### Crystals of space group F-43m that contain oxygen: elastic constant C12, static permittivity and refractive index

Values for elastic constant C12, static permittivity and refractive index of 6 crystals of space group F-43m that contain oxygen come from PBEsol calculations run in VASP.

\begin{tabular}{lrrr}
\hline
crystal & C12 (GPa) & static relative permittivity & long-wavelength refractive index \\
\hline
ZnTeO4 & 62.0 & 6.4 & 1.7 \\
Li6PIO5 & 38.1 & 7.8 & 1.8 \\
MgAl4CdO8 & 157.9 & 8.8 & 1.8 \\
MgGa4CdO8 & 149.2 & 10.8 & 2.0 \\
MgSc4CdO8 & 123.3 & 15.7 & 2.1 \\
MgIn4CdO8 & 116.7 & 10.1 & 2.1 \\
\hline
\end{tabular}

Where the refractive index is higher, the static permittivity is mostly higher as well. One exception is MgIn4CdO8. Its refractive index is higher than that of MgGa4CdO8 (2.1 vs 2.0), but its static permittivity is lower (10.1 vs 10.8). MgSc4CdO8 has the highest static permittivity (15.7), ZnTeO4 the lowest (6.4). Going down the group (MgAl4CdO8 8.8, MgGa4CdO8 10.8, MgIn4CdO8 10.1), the static permittivity does not change in one direction.